We calculated the maximum atomic spin moments of 10 crystals of four elements with r2SCAN in VASP and give the results in the table. Structural relaxation was done first, with PBE+U, and the calculations here were run on the resulting structures. Unlike the other columns, the mean atomic mass comes from the formula, not from the calculations.

```
crystal               mean atomic mass (u)  max. spin moment of an atom (μB)
KV3Cr4O12 (R-3)                       29.6                              3.09
Zr2FeCuF11 (C2/m)                     34.1                              3.73
FeNi4W3O16 (C2)                       45.8                              2.52
BaSrMn2O6 (P6_3/mmc)                  43.1                              2.79
KNiCuO2 (Cmcm)                        38.7                              1.10
Li4TiVO6 (C2/c)                       18.5                              0.95
La2Mn2GeO9 (C2/m)                     43.2                              2.91
NaNiMo2O8 (P2/c)                      33.5                              1.94
CsNa7Co2O6 (C2/m)                     31.7                              2.51
Li4Mn3ZnO8 (C2/m)                     24.1                              3.73
```

The mean atomic mass is almost equal for Zr2FeCuF11 (34.1 u) and NaNiMo2O8 (33.5 u), but the maximum atomic spin moment is 3.73 μB for the first and 1.94 μB for the second. There is no clear connection here between the mean atomic mass and the maximum atomic spin moment. Split by whether they contain nickel, the crystals give mean maximum atomic spin moments of 1.85 μB (the 3 that do) and 2.82 μB (the rest). Not all of these crystals are necessarily possible to make. The calculations do not settle that, and some exist only on paper.